Here are 10 films that contain silver with their surface energy and mean nearest-neighbour distance, all calculated with PBE in Quantum ESPRESSO 7.5.

```
crystal         crystal structure    film  surface energy (J/m²)  mean nearest-neighbour distance (Å)
Cu3AgO2(0001)                R-3m   6.2 Å                    0.2                                1.924
Ag2O(111)                   Pn-3m   5.6 Å                    0.5                                2.086
Li4AgCl5(100)              I4/mmm   5.6 Å                    0.3                                2.532
In4NiAg(100)                 I422   6.8 Å                    0.5                                2.665
InAgAu3(11-20)               P3m1   9.2 Å                    0.6                                2.787
Al3Ag(100)                   C2/m   9.6 Å                    0.6                                2.788
CsAgCl2(001)                 Cmcm   5.8 Å                    0.1                                2.789
LaCuAg(11-20)               P-6m2  11.5 Å                    1.0                                2.808
AgAu4(001)                   Immm   7.4 Å                    0.9                                2.841
AgAu(10-11)                  R-3m  10.1 Å                    0.8                                2.875
```

The mean nearest-neighbour distance and the surface energy mostly go together. A larger mean nearest-neighbour distance usually comes with a higher surface energy. Against this tendency, CsAgCl2(001) has a larger mean nearest-neighbour distance than Ag2O(111) (2.789 Å against 2.086 Å) and yet a lower surface energy (0.1 J/m² against 0.5 J/m²). InAgAu3(11-20) has a surface energy of 0.6 J/m² and LaCuAg(11-20) one of 1.0 J/m², although their mean nearest-neighbour distance is almost the same (2.787 Å and 2.808 Å). AgAu(10-11) has the largest mean nearest-neighbour distance in the table, 2.875 Å, and Cu3AgO2(0001) the smallest, 1.924 Å.